Computed shear modulus, transverse speed of sound and bulk modulus for crystals of two elements

Calculated shear modulus, transverse speed of sound and bulk modulus (method PET-OMat-S+D3(BJ), code UPET) are tabulated for 15 crystals of two elements.

```
crystal    structure  shear modulus (GPa)  transverse speed of sound (km/s)  bulk modulus (GPa)
ZnO         wurtzite                 43.4                               2.8              135.65
MgO        rock salt                127.6                               6.0              157.01
CaH2        fluorite                 38.2                               4.6               51.31
BaSe3           C2/m                 21.2                               2.0               40.35
Mg3As2         P-3m1                 27.8                               2.8               59.13
MgS      zinc blende                 18.4                               3.0               59.75
AlAs     zinc blende                 39.6                               3.3               73.06
BaS        rock salt                 25.1                               2.4               43.32
CdSe     zinc blende                 14.4                               1.6               49.78
CdS         wurtzite                 15.8                               1.8               58.50
ZrO2        P4_2/nmc                 74.8                               3.5              180.46
AlN        NiAs type                190.0                               6.8              251.64
ZnTe        wurtzite                 20.5                               1.9               49.44
InAs            Pa-3                 24.9                               2.0               53.97
CO2         P4_12_12                146.1                               6.8              131.47
```

- The 4 crystals that contain oxygen have a mean transverse speed of sound of 4.8 km/s. For the others, the mean is 2.9 km/s.
- A higher transverse speed of sound mostly goes with a higher shear modulus.
- The trend does not hold for MgS compared with BaS. With a transverse speed of sound of 3.0 km/s against 2.4 km/s, MgS still has the lower shear modulus, 18.4 GPa against 25.1 GPa.